### Minimum direct gaps of crystals that contain oxygen

GPAW 26.7.0 was used to calculate the minimum direct gaps of 9 crystals that contain oxygen with HSE06@PBE, and the results were entered in the table. The geometries used here came from an earlier relaxation with PBE. The column of mean atomic masses was obtained from the formulas, not from the calculations.

```
crystal    structure  minimum direct gap (eV)  mean atomic mass (u)
ZrSi3O8         P3m1                     6.17                 25.29
SiGeO4          Fmmm                     5.81                 27.45
SiGeO4          Ima2                     5.83                 27.45
ZrMoH2O6         R-3                     3.59                 28.52
YInSi2O7          C2                     5.23                 33.81
Sr2NbGaO6      Fm-3m                     5.27                 43.39
Sr2NbBiO6       Pmm2                     3.20                 57.31
GaBiO3          R-3c                     3.71                 65.34
Tl6SeO6          R-3                     2.36                107.79
```

The table showed a tendency for crystals of higher mean atomic mass to have a smaller minimum direct gap. The tendency did not hold for Sr2NbGaO6 and ZrMoH2O6. With a higher mean atomic mass (43.39 u against 28.52 u), Sr2NbGaO6 nevertheless had the larger minimum direct gap of the two (5.27 eV against 3.59 eV). Divided into the 4 crystals that contain silicon and the remaining ones, the table gave mean values of minimum direct gap of 5.76 eV and 3.63 eV. Of the crystals listed, ZrSi3O8 had the largest minimum direct gap, 6.17 eV, and Tl6SeO6 had the smallest minimum direct gap, 2.36 eV.